## Table of substitution energy and density of states near the Fermi level for point defects in crystals that contain tantalum

This table covers 19 point defects in crystals that contain tantalum. It gives their substitution energy and density of states near the Fermi level, calculated with PBEsol. The program was Quantum ESPRESSO 7.5.

| crystal | crystal structure | defect | substitution energy (eV) | DOS within 0.4 eV of the Fermi level (states/eV per atom) |
|---|---|---|---|---|
| TaRu3 | Cu3Au type | Mo-doped, cell of 32 atoms | 0.670 | 1.056 |
| TaCo2Ru | P4/mmm | Ni-doped, cell of 32 atoms | −0.256 | 1.015 |
| TaNbRu2 | P4/mmm | Zr-doped, cell of 32 atoms | −0.238 | 0.860 |
| TaMo | CsCl type | Hf-doped, cell of 32 atoms | 0.456 | 0.726 |
| TaNbN | P4/nmm | S-doped, cell of 24 atoms | 2.187 | 0.550 |
| Ti2TaAl5 | P4/mmm | Nb-doped, cell of 32 atoms | −0.237 | 0.512 |
| YTaW4 | F-43m | Nb-doped, cell of 24 atoms | 0.038 | 0.483 |
| TiTaAl4 | Amm2 | Pb-doped, cell of 36 atoms | 2.059 | 0.455 |
| TaMoN2 | P-6m2 | Nb-doped, cell of 36 atoms | −0.088 | 0.425 |
| Ta2N | CdI2 type | P-doped, cell of 27 atoms | 3.096 | 0.411 |
| Ta4NbC4 | I4/m | B-doped, cell of 36 atoms | 0.326 | 0.365 |
| Ta3NbC3 | R3m | N-doped, cell of 28 atoms | −1.139 | 0.314 |
| TiTaAlC | P-3m1 | Si-doped, cell of 32 atoms | −0.277 | 0.312 |
| TaB2 | P6/mmm | W-doped, cell of 24 atoms | 1.736 | 0.309 |
| TaSi2 | P6_422 | Zr-doped, cell of 27 atoms | −0.249 | 0.289 |
| Ta4N5 | I4/m | As-doped, cell of 36 atoms | 4.969 | 0.275 |
| Y4TaN5 | I4 | O-doped, cell of 40 atoms | −2.189 | 0.230 |
| TaCrO4 | Cmmm | Nb-doped, cell of 24 atoms | 0.567 | 0.162 |
| TaNbN2 | Pmm2 | Se-doped, cell of 24 atoms | 5.035 | 0.118 |

There is no clear link between the substitution energy and the density of states near the Fermi level in these data. The mean density of states near the Fermi level is 0.977 states/eV per atom for the 3 crystals that contain ruthenium, and 0.371 states/eV per atom for the rest. The density of states near the Fermi level ranges from 0.118 states/eV per atom for Se-doped TaNbN2 to 1.056 states/eV per atom for Mo-doped TaRu3.

The defects are neutral. Their energies refer to atoms exchanged with the pure elements.